Calculated densities of states near the Fermi level of crystals that contain germanium

This table lists the densities of states near the Fermi level of 7 crystals that contain germanium, which I calculated with optB88-vdW in CP2K 2026.2. The structures used here had already been relaxed with PBEsol. The mean atomic mass follows from the chemical formula alone, so it is not a computed result. I should point out that these calculations say nothing about whether every crystal listed can actually be made. Some are known only on paper.

```
crystal	structure	DOS within 0.2 eV of the Fermi level (states/eV per atom)	mean atomic mass (u)
Ti2Nb2Si3Ge	Pmm2	0.49	54.8
Ta2Nb2Si3Ge	Pm	0.40	88.1
ZrHf3Si2Ge2	Pmm2	0.39	103.5
GaGeBiSe4	I-4m2	0.31	95.3
Pt2SiGe	P2_1/m	0.25	122.7
SiGe2Pb	P3m1	0.18	95.1
Mg2ZnGeS4	P4mm	0.05	39.4
```

Knowing the density of states near the Fermi level of a crystal in this table tells little about its mean atomic mass. Of all the crystals here, Ti2Nb2Si3Ge has the highest density of states near the Fermi level (0.49 states/eV per atom) and Mg2ZnGeS4 the lowest density of states near the Fermi level (0.05 states/eV per atom).